## Results for crystals of space group R-3m that contain sulfur: formation energy, density, volume per atom and maximum zone-centre phonon frequency without LO shift

This table summarises the formation energy, density, volume per atom and maximum zone-centre phonon frequency without LO shift of 7 crystals of space group R-3m that contain sulfur. Each value comes from a PBE+D3(BJ) calculation run in VASP 6.6.1.

| crystal | formation energy (eV/atom) | density (g/cm³) | volume per atom (Å³) | max. phonon at Γ, no LO shift (cm⁻¹) |
|---|---|---|---|---|
| TaS2 | −1.15 | 7.2 | 18.764 | 379 |
| GaS | −0.72 | 3.9 | 21.502 | 359 |
| MgAl2Se2S2 | −1.13 | 3.2 | 22.074 | 576 |
| Sb2S3 | −0.34 | 4.8 | 23.605 | 289 |
| Bi2S3 | −0.47 | 6.7 | 25.475 | 264 |
| Y2Te2S | −1.59 | 5.4 | 28.865 | 240 |
| Bi2Te2S | −0.33 | 7.7 | 30.612 | 192 |

Sorting the table by maximum zone-centre phonon frequency without LO shift shows the volume per atom generally decreasing, with some exceptions. The tendency does not hold for MgAl2Se2S2 and TaS2. The maximum zone-centre phonon frequency without LO shift is 576 cm⁻¹ for MgAl2Se2S2 and 379 cm⁻¹ for TaS2, while the volume per atom is 22.074 Å³ and 18.764 Å³ respectively, so the volume per atom of MgAl2Se2S2 is larger.